The table below lists the maximum atomic spin moment, defect formation energy and gap between filled and empty levels of 6 point defects in crystals that contain sulfur, calculated with PBE+D3(BJ) in CP2K 2026.2.

<table>
<tr><th>crystal</th><th>crystal structure</th><th>defect</th><th>max. spin moment of an atom (μB)</th><th>defect formation energy (eV)</th><th>gap between filled and empty levels (eV)</th></tr>
<tr><td>InS</td><td>C2/m</td><td>S-on-In antisite, +1% biaxial strain in the (001) plane, cell of 36 atoms</td><td>0.332</td><td>3.6</td><td>0.00</td></tr>
<tr><td>Sn4Se3S5</td><td>Cm</td><td>Se vacancy (site 2 of 2), cell of 23 atoms</td><td>0.000</td><td>1.5</td><td>0.00</td></tr>
<tr><td>Bi4Te3S3</td><td>C2/m</td><td>Bi vacancy (site 1 of 2), cell of 29 atoms</td><td>0.477</td><td>2.5</td><td>0.03</td></tr>
<tr><td>SeS2</td><td>C2</td><td>Li interstitial, cell of 25 atoms</td><td>0.436</td><td>-0.7</td><td>0.15</td></tr>
<tr><td>GaSBr</td><td>Pmmn</td><td>Ga vacancy, cell of 23 atoms</td><td>0.310</td><td>3.5</td><td>0.17</td></tr>
<tr><td>ZnCdP2S6</td><td>C2</td><td>P vacancy, cell of 29 atoms</td><td>0.602</td><td>2.7</td><td>0.32</td></tr>
</table>

In this table, the gap between filled and empty levels and the defect formation energy show no clear relation. The defect energies are for neutral defects, with atoms exchanged with the pure elements.